Calculated distance to the site's neighbours and change in volume per atom of iodine-doped crystals

This table gives calculated values of the distance to the site's neighbours and change in volume per atom for 12 iodine-doped crystals, with every calculation done in the unnamed plane-wave code at the PBEsol level.

```
crystal      crystal structure                     defect  mean distance to neighbours (Å)  change in volume (%)
RuS2                      Pa-3  I-doped, cell of 48 atoms                           2.4758                   1.6
Cu3AsS4                  I-42m  I-doped, cell of 32 atoms                           2.6884                   3.1
Ti5Se4                    I4/m  I-doped, cell of 27 atoms                           2.7594                   1.3
Cu2ZnSnSe4                 I-4  I-doped, cell of 40 atoms                           2.7639                   1.9
Ti3Se4                  P6_3/m  I-doped, cell of 28 atoms                           2.7852                   1.2
Se3S                    P3_121  I-doped, cell of 36 atoms                           2.8781                   3.2
Mg2Cd3Se5                I-4m2  I-doped, cell of 50 atoms                           2.9870                   1.9
Cd7HgTe2Se6               Amm2  I-doped, cell of 32 atoms                           3.0019                   2.8
MgSe                       R3m  I-doped, cell of 24 atoms                           3.0225                   2.8
In2S3                     R-3c  I-doped, cell of 30 atoms                           3.1089                   4.3
Sn3Te2S                  P-3m1  I-doped, cell of 24 atoms                           3.2587                   2.1
SnTe                 rock salt  I-doped, cell of 32 atoms                           3.2655                   1.1
```

The two ends of the range of distance to the site's neighbours are I-doped SnTe, with the largest distance to the site's neighbours of 3.2655 Å, and I-doped RuS2, with the smallest distance to the site's neighbours of 2.4758 Å. The change in volume per atom does not follow the distance to the site's neighbours in any obvious pattern across this set of crystals. Taking only the 3 crystals that contain tellurium, the mean distance to the site's neighbours is 3.1754 Å, while for the remaining crystals it is 2.8299 Å.